Minimum optical phonon frequency, maximum zone-centre phonon frequency without LO shift and maximum atomic spin moment of crystals of space group Cmmm: calculated values

For 9 crystals of space group Cmmm, the minimum optical phonon frequency, maximum zone-centre phonon frequency without LO shift and maximum atomic spin moment were calculated with PBE using the unnamed plane-wave code, and the values are given below.

| crystal | min. optical phonon at Γ (cm⁻¹) | max. phonon at Γ, no LO shift (cm⁻¹) | max. spin moment of an atom (μB) |
|---|---|---|---|
| InCuF4 | 55.9 | 367 | 0.148 |
| IrMoO4 | 116.6 | 662 | 0.616 |
| NbRuO4 | -155.9 | 662 | 0.624 |
| VNCl | -416.6 | 753 | 0.753 |
| TiRuO4 | -100.2 | 732 | 0.769 |
| NbMn | 190.8 | 258 | 0.968 |
| NbCrO4 | -100.3 | 702 | 2.326 |
| CoNiF4 | 80.4 | 461 | 2.503 |
| Fe2Co3Pt | -46.9 | 280 | 2.805 |

No clear relation between the maximum atomic spin moment and the maximum zone-centre phonon frequency without LO shift is seen in this table. The maximum atomic spin moment ranges from 0.148 μB for InCuF4 to 2.805 μB for Fe2Co3Pt. Where a phonon frequency in the table is negative, it is imaginary, and the structure is thereby shown not to be stable in this form.